Table of elastic constant C44, mean nearest-neighbour distance and minimum optical phonon frequency for crystals of space group P4/mmm

The following 13 crystals of space group P4/mmm were calculated with MACE-MPA-0, using MACE. For each crystal the table shows the elastic constant C44, mean nearest-neighbour distance and minimum optical phonon frequency.

```
crystal      C44 (GPa)  mean nearest-neighbour distance (Å)  min. optical phonon at Γ (cm⁻¹)
TaCo6Mo         148.47                                 2.54                            116.5
MnAl5Co2Ni2     125.36                                 2.49                             93.2
Ba2TaOsO6        73.42                                 2.19                             91.5
ZnCr2Ni3        131.57                                 2.51                             58.7
Al4CuAg          27.06                                 2.56                             74.2
Ca2Co2O5         30.21                                 2.06                           -103.2
Hf2TaNbC4       188.73                                 2.27                            111.8
CaNb2PbO6        28.49                                 2.19                           -110.3
Ge2TeSe          17.36                                 2.92                           -110.6
EuSnSO2          30.85                                 2.33                           -161.4
Mn5Co3Pt2       129.32                                 2.56                             64.0
BaCaGe2O6       130.58                                 2.08                             69.7
InAuO             1.03                                 2.38                           -149.5
```

Crystals with a higher elastic constant C44 mostly have a higher minimum optical phonon frequency as well, though this is a tendency and not a strict rule. The trend does not hold for ZnCr2Ni3 and Ba2TaOsO6. The elastic constant C44 is 131.57 GPa for ZnCr2Ni3 and 73.42 GPa for Ba2TaOsO6, while the minimum optical phonon frequency is 58.7 cm⁻¹ and 91.5 cm⁻¹ respectively, so the minimum optical phonon frequency of ZnCr2Ni3 is lower. The elastic constant C44 is highest for Hf2TaNbC4 (188.73 GPa) and lowest for InAuO (1.03 GPa). In the phonon table, negative frequencies are the usual way of writing imaginary ones. An imaginary frequency means the structure is not stable in this form.